Given below are elastic constant C44, transverse speed of sound and shear modulus of 15 crystals that contain niobium, as calculated with MACE-MPA-0 using MACE.

| crystal | structure | C44 (GPa) | transverse speed of sound (km/s) | shear modulus (GPa) |
|---|---|---|---|---|
| TiTaNbIr9 | P4mm | 222.50 | 3.24 | 198.80 |
| TaNb3C2N2 | R-3m | 170.02 | 3.46 | 113.90 |
| Zr6NbN7 | R-3m | 146.06 | 4.03 | 117.87 |
| Zr5NbN6 | P-3m1 | 145.64 | 4.00 | 116.46 |
| NbFeCoSi | F-43m | 102.04 | 3.02 | 73.41 |
| TaNb5N6 | P-6 | 101.18 | 3.37 | 99.97 |
| HfNbC2 | P-3m1 | 95.84 | 3.36 | 110.73 |
| HfNb2CN2 | I4mm | 92.44 | 3.67 | 132.75 |
| NbCu6Mo | P4/mmm | 91.23 | 2.15 | 41.02 |
| K2TaNbO6 | Fm-3m | 88.66 | 4.37 | 107.32 |
| NbSi4C5 | R3m | 81.68 | 5.16 | 103.21 |
| Li2NbBiO6 | R-3 | 79.16 | 3.44 | 68.13 |
| Sr2ZrNbO6 | P4/mmm | 58.75 | 3.82 | 77.58 |
| Zr3NbO8 | I4/mmm | 45.78 | 3.82 | 89.36 |
| BaNb2PbO6 | P4/mmm | 41.13 | 2.78 | 56.62 |

The elastic constant C44 ranges from 41.13 GPa for BaNb2PbO6 to 222.50 GPa for TiTaNbIr9. A higher shear modulus mostly goes with a higher elastic constant C44 here. Against this trend, the elastic constant C44 of K2TaNbO6 (88.66 GPa) is lower than that of NbFeCoSi (102.04 GPa), even though the shear modulus of K2TaNbO6 (107.32 GPa) is higher than that of NbFeCoSi (73.41 GPa). A further exception is found for Zr3NbO8 and NbCu6Mo: Zr3NbO8 has the higher shear modulus (89.36 GPa against 41.02 GPa), yet its elastic constant C44 is lower than that of NbCu6Mo (45.78 GPa against 91.23 GPa).